The table lists the band gap, density, lattice parameter a and formation energy of 8 crystals of space group P4_2nm, as calculated with PBEsol in VASP.

| crystal | band gap (eV) | density (g/cm³) | a (Å) | formation energy (eV/atom) |
|---|---|---|---|---|
| MgB2H8 | 5.098 | 0.978 | 5.72 | -0.1960 |
| CdB2H8 | 3.631 | 2.346 | 5.92 | -0.0112 |
| TaNbZnO6 | 2.503 | 7.022 | 4.74 | -2.5417 |
| MgTaNbO6 | 2.499 | 6.395 | 4.73 | -2.8895 |
| TiNbAlO6 | 1.875 | 4.731 | 4.58 | -2.9848 |
| TaNbGeO6 | 0.821 | 6.680 | 4.81 | -2.4140 |
| TaNbMnO6 | 0.547 | 6.785 | 4.75 | -2.5485 |
| ZrCuTeO6 | 0.000 | 5.959 | 4.76 | -1.7372 |

Where the formation energy is higher, the lattice parameter a is, as a rule, larger too. Against this trend, the lattice parameter a of TaNbZnO6 (4.74 Å) is smaller than that of TaNbMnO6 (4.75 Å), even though the formation energy of TaNbZnO6 (-2.5417 eV/atom) is higher than that of TaNbMnO6 (-2.5485 eV/atom).

Such calculations give no indication of whether every one of these crystals can be made, and some of them exist only on paper.